## Results for crystals of four elements: elastic constant C11, Poisson's ratio, density and elastic constant C13

The table below holds the elastic constant C11, Poisson's ratio, density and elastic constant C13 of 7 crystals of four elements, obtained from PET-MAD-S 1.6 calculations performed in UPET.

| crystal | C11 (GPa) | Poisson's ratio | density (g/cm³) | C13 (GPa) |
|---|---|---|---|---|
| Nb4Ru2CN (P-3m1) | 361.54 | 0.377 | 9.054 | 184.92 |
| ZrNb2CN2 (I4/mmm) | 377.61 | 0.273 | 7.637 | 96.56 |
| TiNbAl5W (P4/mmm) | 152.62 | 0.323 | 5.980 | 96.16 |
| CaCdPF (P4/nmm) | 123.30 | 0.339 | 4.537 | 43.92 |
| RbMg2TlF6 (P4/mmm) | 128.26 | 0.233 | 5.595 | 43.33 |
| Ga4GeSb2Se (I-42m) | 78.00 | 0.260 | 5.301 | 37.57 |
| Al3SbAsP (P3m1) | 114.26 | 0.265 | 3.534 | 33.92 |

At the extremes of elastic constant C13 lie Nb4Ru2CN, with 184.92 GPa, and Al3SbAsP, with 33.92 GPa. A higher elastic constant C13 mostly goes with a higher elastic constant C11. The trend does not hold for Nb4Ru2CN and ZrNb2CN2. Although the elastic constant C13 of Nb4Ru2CN is higher (184.92 GPa versus 96.56 GPa), its elastic constant C11, 361.54 GPa, is lower than that of ZrNb2CN2, 377.61 GPa. Calculations of this kind do not establish whether all of these crystals can be synthesised, and some exist only on paper.